Volume per atom and formation energy computed for a set of crystals of space group P4_2nm

For 8 crystals of space group P4_2nm, the volume per atom and formation energy were calculated with PBE in VASP and are given in the table. The mean atomic mass is given by the composition and needs no calculation.

| crystal | volume per atom (Å³) | formation energy (eV/atom) | mean atomic mass (u) |
|---|---|---|---|
| MnO2 | 9.42 | -1.704 | 28.98 |
| TiTaAlO6 | 10.60 | -2.952 | 39.09 |
| ScTiTaO6 | 11.64 | -3.128 | 41.09 |
| MgTaNbO6 | 11.69 | -2.815 | 43.79 |
| TiTaGaO6 | 11.04 | -2.613 | 43.84 |
| VMn4Si2 | 12.01 | -0.246 | 46.69 |
| ScCr4Sb2 | 16.79 | 0.012 | 70.92 |
| TmCr4Sb2 | 17.49 | -0.003 | 88.63 |

Most crystals with a higher mean atomic mass also show a higher formation energy. ScTiTaO6 and MnO2 are one exception to this tendency: ScTiTaO6 has the higher mean atomic mass (41.09 u against 28.98 u), yet its formation energy is lower (-3.128 eV/atom against -1.704 eV/atom).